# Films that contain gallium: electron affinity and band gap

Calculated values of electron affinity and band gap for 6 films that contain gallium follow. Method: vdW-DF2. Program: SIESTA 5.4.2. Before these calculations, each structure was relaxed with r2SCAN.

| crystal | crystal structure | film | electron affinity (eV) | band gap (eV) |
|---|---|---|---|---|
| Al4GaSb5(100) | Imm2 | 6.5 Å | 4.6 | 0.310 |
| AlGa2As2P(010) | Imm2 | 7.9 Å | 4.0 | 1.270 |
| GaIn2SbAs2(100) | Imm2 | 6.5 Å | 4.5 | 0.498 |
| ScAl2GaO6(10-10) | P-3m1 | 10.9 Å | 3.9 | 2.389 |
| LiGaSe2(110) | I-42d | 4.2 Å | 3.5 | 2.625 |
| GaCuSe2(110) | I-42d | 7.9 Å | 4.1 | 1.206 |

The order by band gap is the exact reverse of the order by electron affinity. The electron affinity is largest for Al4GaSb5(100) and smallest for LiGaSe2(110), at 4.6 eV and 3.5 eV.